**Calculated elastic constant C44, elastic constant C12 and volume per atom for crystals that contain platinum**

Recorded below are the elastic constant C44, elastic constant C12 and volume per atom of 13 crystals that contain platinum. Every value was calculated with EAM using LAMMPS.

| crystal | C44 (GPa) | C12 (GPa) | volume per atom (Å³) |
|---|---|---|---|
| CoNi2Pt12 (I4/m) | 98 | 228 | 14.13 |
| FeNi2Pt (Heusler) | 114 | 191 | 11.51 |
| Fe2Pd9Pt (P4/mmm) | 86 | 177 | 14.22 |
| TiPt (CsCl type) | 79 | 168 | 16.67 |
| Fe3Co10Pt (P3m1) | 56 | 159 | 11.44 |
| Co9Ni2Pt (P4/mmm) | 99 | 159 | 11.33 |
| Co2Ni2Pt (R-3m) | 58 | 135 | 11.82 |
| Fe6AuPt (P4/mmm) | 77 | 134 | 12.43 |
| CoCu2Pt (R3m) | 40 | 118 | 12.33 |
| Fe3Ni3Pt (R3m) | 45 | 116 | 11.70 |
| Fe7Pd6Pt (P4/mmm) | 86 | 109 | 13.28 |
| Al3NiCuPt (P3m1) | 11 | 83 | 13.68 |
| NiCu4Ag2Pt (P4/mmm) | 69 | 27 | 13.58 |

Sorting the table by elastic constant C12 shows the elastic constant C44 increasing for the most part. Fe3Co10Pt and Fe7Pd6Pt do not fit the pattern. With 159 GPa, Fe3Co10Pt has a higher elastic constant C12 than Fe7Pd6Pt with 109 GPa, yet the elastic constant C44 of Fe3Co10Pt (56 GPa) is lower than that of Fe7Pd6Pt (86 GPa). CoCu2Pt and NiCu4Ag2Pt likewise depart from the tendency. With 118 GPa against 27 GPa, CoCu2Pt has the higher elastic constant C12, but its elastic constant C44 (40 GPa) is lower than that of NiCu4Ag2Pt (69 GPa). Dividing the table by whether the crystals contain copper gives a mean elastic constant C12 of 76 GPa for the 3 that do and 158 GPa for those that do not. Of the crystals in the table, CoNi2Pt12 has the highest elastic constant C12, at 228 GPa, and NiCu4Ag2Pt the lowest, at 27 GPa.